# Table of formation energy, density, lattice parameter c and mean nearest-neighbour distance for crystals of space group P6/mmm

The table lists formation energy, density, lattice parameter c and mean nearest-neighbour distance for 8 crystals of space group P6/mmm. All values were calculated at the PW91 level with GPAW 26.7.0.

| crystal | formation energy (eV/atom) | density (g/cm³) | c (Å) | mean nearest-neighbour distance (Å) |
|---|---|---|---|---|
| LaH2F | -1.6777 | 3.766 | 4.671 | 2.3731 |
| HfB2 | -1.0002 | 11.105 | 3.497 | 2.0499 |
| LaGa2 | -0.6931 | 6.354 | 4.452 | 2.7896 |
| HfAl2 | -0.3365 | 7.239 | 3.106 | 2.7149 |
| HfGa2 | -0.2621 | 9.977 | 3.303 | 2.6497 |
| LaCu2 | -0.2485 | 7.019 | 3.854 | 2.7253 |
| Si2Sn | 0.4587 | 4.689 | 4.042 | 2.6722 |
| HfC2 | 0.7616 | 11.491 | 3.219 | 2.0697 |

Crystals with a larger lattice parameter c mostly have a lower density. The tendency does not hold for HfB2 compared with HfAl2. HfB2 has the larger lattice parameter c, 3.497 Å against 3.106 Å. Its density of 11.105 g/cm³ is still higher than the 7.239 g/cm³ of HfAl2. The 4 crystals that contain hafnium have a mean lattice parameter c of 3.281 Å. The others average 4.255 Å.

With PW91, calculated volumes are usually slightly above measured ones. The densities are correspondingly slightly low.